We use VASP 6.6.1 with PBEsol to calculate the density of states near the Fermi level, substitution energy, distance to the site's neighbours and change in volume per atom of 13 silicon-doped crystals. The table shows the results.

```
crystal   crystal structure                                                                defect  DOS within 0.4 eV of the Fermi level (states/eV per atom)  substitution energy (eV)  mean distance to neighbours (Å)  change in volume (%)
B4PN3                    Cm                                            Si-doped, cell of 40 atoms                                                      0.082                      7.03                           1.8785                   5.4
B2PN                   P3m1                                            Si-doped, cell of 48 atoms                                                      0.040                      1.22                           1.9094                   0.2
Cu3AsS4               P-43m                                            Si-doped, cell of 32 atoms                                                      0.418                     -1.82                           2.1722                  -1.1
Cu3SbS4               I-42m                                            Si-doped, cell of 32 atoms                                                      0.298                     -1.71                           2.1765                  -2.8
BaRh2As2             I4/mmm                                            Si-doped, cell of 25 atoms                                                      0.608                     -0.12                           2.3498                  -0.2
Al4NiCu                P3m1                                            Si-doped, cell of 24 atoms                                                      0.374                      0.07                           2.3652                  -0.8
PdIrGe               P4/nmm                                            Si-doped, cell of 24 atoms                                                      0.679                     -0.92                           2.4008                  -0.4
Ga3Pt5                 Cmmm                                            Si-doped, cell of 32 atoms                                                      0.315                      0.34                           2.7419                   0.2
Al10WMo                P312                                            Si-doped, cell of 36 atoms                                                      0.203                      0.38                           2.7702                  -0.5
AlAg                     Pm                                            Si-doped, cell of 32 atoms                                                      0.312                      0.48                           2.8312                  -0.2
HfAl3                I4/mmm                                            Si-doped, cell of 32 atoms                                                      0.282                      0.00                           2.8632                  -0.5
TiTaAlC               P-3m1                                            Si-doped, cell of 32 atoms                                                      0.313                     -0.28                           2.9248                  -0.8
Sb                     R-3m  Si-doped, +1.5% biaxial strain in the (0001) plane, cell of 32 atoms                                                      0.297                      0.84                           2.9681                  -0.4
```

Of all the crystals here, Si-doped PdIrGe shows the highest density of states near the Fermi level, at 0.679 states/eV per atom, while Si-doped B2PN shows the lowest density of states near the Fermi level, at 0.040 states/eV per atom. The density of states near the Fermi level and the substitution energy mostly move in opposite directions: a higher density of states near the Fermi level usually comes with a lower substitution energy. The trend breaks for Si-doped Al4NiCu and Si-doped Cu3SbS4. Although the density of states near the Fermi level of Si-doped Al4NiCu is higher (0.374 states/eV per atom, compared with 0.298 states/eV per atom for Si-doped Cu3SbS4), the substitution energy of Si-doped Al4NiCu is higher (0.07 eV, compared with -1.71 eV). All defects here are neutral. Their energies refer to atoms exchanged with the pure elements.